# The substitution energy and maximum gap near the Fermi level of magnesium-doped crystals from calculation

Calculations with VASP at the r2SCAN level supply the substitution energy and maximum gap near the Fermi level of the 14 magnesium-doped crystals assembled in the table.

<table>
<tr><th>crystal</th><th>crystal structure</th><th>defect</th><th>substitution energy (eV)</th><th>max. gap near the Fermi level (eV)</th></tr>
<tr><td>YScIn2N4</td><td>R-3m</td><td>Mg-doped, cell of 32 atoms</td><td>3.7</td><td>2.356</td></tr>
<tr><td>CaH2CClO3</td><td>C2/m</td><td>Mg-doped, cell of 32 atoms</td><td>2.2</td><td>3.810</td></tr>
<tr><td>LiZnP</td><td>half-Heusler</td><td>Mg-doped, cell of 48 atoms</td><td>2.1</td><td>1.581</td></tr>
<tr><td>Sc2Au2GeSn</td><td>P-4m2</td><td>Mg-doped, cell of 24 atoms</td><td>1.4</td><td>0.243</td></tr>
<tr><td>AlGa3In2As6</td><td>P3m1</td><td>Mg-doped, cell of 48 atoms</td><td>0.5</td><td>0.336</td></tr>
<tr><td>Ga2In6As7P</td><td>Pm</td><td>Mg-doped, cell of 32 atoms</td><td>0.2</td><td>0.411</td></tr>
<tr><td>AlGaIn2Sb4</td><td>P-4m2</td><td>Mg-doped, cell of 32 atoms</td><td>0.1</td><td>0.511</td></tr>
<tr><td>AlGa2In5Sb8</td><td>Amm2</td><td>Mg-doped, cell of 32 atoms</td><td>0.0</td><td>0.256</td></tr>
<tr><td>Al2In3As5</td><td>R3m</td><td>Mg-doped, cell of 40 atoms</td><td>0.0</td><td>0.797</td></tr>
<tr><td>TlCl</td><td>rock salt</td><td>Mg-doped, cell of 32 atoms</td><td>−0.5</td><td>2.669</td></tr>
<tr><td>Sc2InN3</td><td>P-3m1</td><td>Mg-doped, cell of 48 atoms</td><td>−1.2</td><td>1.257</td></tr>
<tr><td>Cu2O</td><td>Pn-3m</td><td>Mg-doped, cell of 24 atoms</td><td>−1.3</td><td>0.717</td></tr>
<tr><td>ZnCd3O4</td><td>P-43m</td><td>Mg-doped, cell of 32 atoms</td><td>−2.5</td><td>0.333</td></tr>
<tr><td>CsCdF3</td><td>cubic perovskite</td><td>Mg-doped, cell of 35 atoms</td><td>−3.9</td><td>4.391</td></tr>
</table>

Of the crystals in the table, Mg-doped YScIn2N4 has the highest substitution energy, at 3.7 eV, while Mg-doped CsCdF3 has the lowest, at −3.9 eV. No consistent connection between the maximum gap near the Fermi level and the substitution energy emerges from these data. The defect energies are for neutral defects, with atoms exchanged with the pure elements.